**Comparing crystals that contain barium by effective electron mass and bulk modulus**

Here we collect 11 crystals that contain barium and their effective electron mass and bulk modulus. Every value was calculated with r2SCAN, using the unnamed plane-wave code.

```
crystal                    electron mass (mₑ)  bulk modulus (GPa)
BaScBO3F2 (P-62c)                       2.036               69.26
Ba2HfPbO6 (P4/mmm)                      0.212              147.39
Ba2TiSnO6 (Amm2)                        0.455              137.07
BaSe (rock salt)                        0.420               38.70
BaTiO3 (cubic perovskite)               0.635              180.85
BaNb2O6 (P-31m)                         2.638               93.70
BaSrHfTiO6 (Pmm2)                       0.715              155.40
BaSrHfTiO6 (Pmmm)                       0.706              177.83
Ba2MgTeO6 (Fm-3m)                       0.369              126.01
BaNbSbO6 (P312)                         0.723               92.40
BaCa3Sb2O (I4mm)                        0.224               39.13
```

The bulk modulus ranges from 38.70 GPa for BaSe up to 180.85 GPa for BaTiO3. Sorting by effective electron mass does not bring the bulk modulus into any recognisable order.